## Minimum direct gaps of crystals that contain sodium

We calculated the minimum direct gaps of 7 crystals that contain sodium. The method was PBE+D3(BJ). The calculations ran in VASP 6.6.1. These calculations start from structures relaxed with r2SCAN. Note the difference between the columns. The mean atomic mass follows from the formula, not from the calculations.

| crystal | mean atomic mass (u) | minimum direct gap (eV) |
|---|---|---|
| NaSb (P2_1/c) | 72.4 | 0.613 |
| Rb5NaSe3 (P-62m) | 76.4 | 1.094 |
| K5NaSe3 (P-62m) | 50.6 | 1.196 |
| Cs5NaSe3 (P-62m) | 102.7 | 1.196 |
| NaLiSiH6 (F-43m) | 7.1 | 2.041 |
| NaHO (P2_1/m) | 13.3 | 3.098 |
| Na2La2Si3O10 (I4/mmm) | 33.4 | 3.603 |

As a rule, a larger minimum direct gap goes with a lower mean atomic mass in this table. Not every pair follows the trend. For Cs5NaSe3, the minimum direct gap is 1.196 eV and the mean atomic mass is 102.7 u. For NaSb, they are 0.613 eV and 72.4 u. So Cs5NaSe3 has the larger minimum direct gap but the higher mean atomic mass. No crystal in the table has a minimum direct gap above that of Na2La2Si3O10, which is 3.603 eV. No crystal has one below that of NaSb, which is 0.613 eV. Look at K5NaSe3 1.196 eV, Rb5NaSe3 1.094 eV, Cs5NaSe3 1.196 eV. Going down the group, the minimum direct gap neither rises nor falls throughout. The mean minimum direct gap is 1.162 eV for the 3 crystals that contain selenium. It is 2.339 eV for the others.